Using MACE-MPA-0 in MACE, the lattice parameter a and density were calculated for 9 crystals of space group P4/nbm, and the results are tabulated below. The mean atomic mass is not a calculated result but follows from the formula.

| crystal | a (Å) | mean atomic mass (u) | density (g/cm³) |
|---|---|---|---|
| ZrHfSe4 | 6.6922 | 97.60 | 6.688 |
| SnCO4 | 5.2256 | 32.45 | 5.802 |
| CsErS4 | 5.9206 | 71.40 | 4.610 |
| PtSi4 | 5.6888 | 61.48 | 6.678 |
| LaScAl2O6 | 5.2962 | 33.38 | 5.296 |
| SrHf2PbO6 | 5.8000 | 74.78 | 8.838 |
| GeCO4 | 4.9794 | 24.77 | 5.044 |
| SiCO4 | 4.6418 | 17.35 | 4.104 |
| LaGa6 | 6.0774 | 79.61 | 6.435 |

The highest density belongs to SrHf2PbO6 and the lowest density to SiCO4. The mean atomic mass and the density broadly move together: crystals with a higher mean atomic mass generally have a higher density. Compare CsErS4 with SnCO4: the mean atomic mass is 71.40 u against 32.45 u, so higher for CsErS4, while the density of CsErS4 is lower, 4.610 g/cm³ against 5.802 g/cm³. Although the atoms of CsErS4 are heavier, each occupies 25.718 Å³, against 9.288 Å³ in SnCO4. Since density is mean atomic mass divided by volume per atom, that makes CsErS4 the less dense. Along the series SiCO4 4.104 g/cm³, GeCO4 5.044 g/cm³, SnCO4 5.802 g/cm³, where one element moves down its group, the density rises at every step.